## Crystals that contain hafnium: mean nearest-neighbour distance, formation energy, band gap and density of states near the Fermi level

Below are the mean nearest-neighbour distance, formation energy, band gap and density of states near the Fermi level of 13 crystals that contain hafnium, each calculated with optB88-vdW using SIESTA 5.4.2.

| crystal | mean nearest-neighbour distance (Å) | formation energy (eV/atom) | band gap (eV) | DOS within 0.2 eV of the Fermi level (states/eV per atom) |
|---|---|---|---|---|
| HfC (P3m1) | 2.058 | 0.25 | 0.00 | 0.3 |
| HfVSi2 (Pmmm) | 2.642 | −0.24 | 0.00 | 0.7 |
| HfNbSiGe (P2_1/m) | 2.602 | −0.49 | 0.00 | 0.5 |
| HfFeB (P-62m) | 2.329 | −0.64 | 0.00 | 0.5 |
| HfCoB (P-62m) | 2.328 | −0.71 | 0.00 | 0.4 |
| HfRuB (P-62m) | 2.416 | −0.77 | 0.00 | 0.3 |
| Hf2GaC (P6_3/mmc) | 2.442 | −0.84 | 0.00 | 0.3 |
| Zr2Hf2AsC3 (R-3m) | 2.360 | −1.07 | 0.00 | 0.2 |
| Zr2Hf2PC3 (R-3m) | 2.355 | −1.14 | 0.00 | 0.2 |
| Hf3Te2Se4 (P3m1) | 2.737 | −1.23 | 0.00 | 0.1 |
| Zr2Hf2C3N (R-3m) | 2.300 | −1.39 | 0.00 | 0.1 |
| Hf2TeS3 (P3m1) | 2.614 | −1.61 | 0.00 | 0.2 |
| Zr4HfN5 (R-3m) | 2.286 | −2.20 | 0.00 | 0.4 |

Hf3Te2Se4 has the largest mean nearest-neighbour distance here (2.737 Å), while HfC has the smallest (2.058 Å). The density of states near the Fermi level does not follow the mean nearest-neighbour distance in any clear way here. I note that HfFeB and Zr2Hf2PC3 are close in mean nearest-neighbour distance, 2.329 Å versus 2.355 Å, yet far apart in density of states near the Fermi level, 0.5 states/eV per atom versus 0.2 states/eV per atom.